Table of elastic constant C44 and Young's modulus for crystals of three elements

We ran PET-OMAD-S calculations in UPET for 8 crystals of three elements. The table shows the resulting elastic constant C44 and Young's modulus.

```
crystal	C44 (GPa)	Young's modulus (GPa)
InGeB (P6_3/mmc)	2.94	55
Ca3SnS (Pm-3m)	19.57	69
NaYO2 (R-3m)	26.57	121
LaRu2Si2 (I4/mmm)	67.81	166
Ti2PtW (P4/mmm)	71.49	189
ScPO4 (I4_1/amd)	96.37	213
Zr3CN2 (P-3m1)	172.14	358
Hf3CN2 (I4/mmm)	134.60	411
```

Compare the Young's modulus and elastic constant C44 columns. Mostly, where the Young's modulus is higher, the elastic constant C44 is higher too. The trend is not strict. For Hf3CN2 the Young's modulus is 411 GPa, for Zr3CN2 it is 358 GPa. So Hf3CN2 has the higher Young's modulus. But the elastic constant C44 of Hf3CN2 (134.60 GPa) is lower than that of Zr3CN2 (172.14 GPa). Zr3CN2 has the highest elastic constant C44 in the table, with 172.14 GPa. InGeB has the lowest elastic constant C44, with 2.94 GPa.